Poisson's ratio, band gap, longitudinal speed of sound and shear modulus of crystals of three elements

I calculated the Poisson's ratio, band gap, longitudinal speed of sound and shear modulus of 14 crystals of three elements with r2SCAN, using VASP, and the table lists the results.

<table>
<tr><th>crystal</th><th>Poisson's ratio</th><th>band gap (eV)</th><th>longitudinal speed of sound (km/s)</th><th>shear modulus (GPa)</th></tr>
<tr><td>K4SeS (P4/mmm)</td><td>0.2918</td><td>2.621</td><td>3.88</td><td>9</td></tr>
<tr><td>InAlN2 (Pmc2_1)</td><td>0.2868</td><td>1.798</td><td>7.22</td><td>86</td></tr>
<tr><td>Ga2InP3 (P3m1)</td><td>0.2531</td><td>1.407</td><td>5.76</td><td>48</td></tr>
<tr><td>ScIn5N6 (P31m)</td><td>0.3315</td><td>0.992</td><td>5.81</td><td>54</td></tr>
<tr><td>InAlSb2 (P-4m2)</td><td>0.2712</td><td>0.928</td><td>4.17</td><td>27</td></tr>
<tr><td>HgAl2Se4 (spinel)</td><td>0.3275</td><td>0.918</td><td>4.29</td><td>28</td></tr>
<tr><td>Ca3PbO (Pm-3m)</td><td>0.1663</td><td>0.198</td><td>4.99</td><td>50</td></tr>
<tr><td>Ca3SnO (Pm-3m)</td><td>0.1686</td><td>0.153</td><td>5.86</td><td>51</td></tr>
<tr><td>MnCo2Sb (Heusler)</td><td>0.2900</td><td>0.000</td><td>5.72</td><td>89</td></tr>
<tr><td>Hg4SeS3 (P3m1)</td><td>0.3825</td><td>0.000</td><td>3.15</td><td>14</td></tr>
<tr><td>GaIn3Sb4 (Amm2)</td><td>0.2760</td><td>0.000</td><td>3.72</td><td>24</td></tr>
<tr><td>Sn3PbSe4 (Pm-3m)</td><td>0.2635</td><td>0.000</td><td>3.79</td><td>30</td></tr>
<tr><td>Hf3CrN4 (Pm-3m)</td><td>0.2287</td><td>0.000</td><td>6.50</td><td>179</td></tr>
<tr><td>W3P2N (R32)</td><td>0.3269</td><td>0.000</td><td>5.69</td><td>110</td></tr>
</table>

The longitudinal speed of sound ranges from 3.15 km/s for Hg4SeS3 to 7.22 km/s for InAlN2. A higher longitudinal speed of sound mostly goes with a higher shear modulus in this table. Compare Ca3SnO and W3P2N. Although the longitudinal speed of sound of Ca3SnO (5.86 km/s) is higher than that of W3P2N (5.69 km/s), the shear modulus of Ca3SnO (51 GPa) is lower than that of W3P2N (110 GPa). I also find the tendency broken by K4SeS and GaIn3Sb4. The longitudinal speed of sound of K4SeS is higher, 3.88 km/s compared with 3.72 km/s for GaIn3Sb4, but its shear modulus is lower, at 9 GPa against 24 GPa. Averaged over the 4 crystals that contain nitrogen, the longitudinal speed of sound comes to 6.30 km/s, against 4.53 km/s for the rest.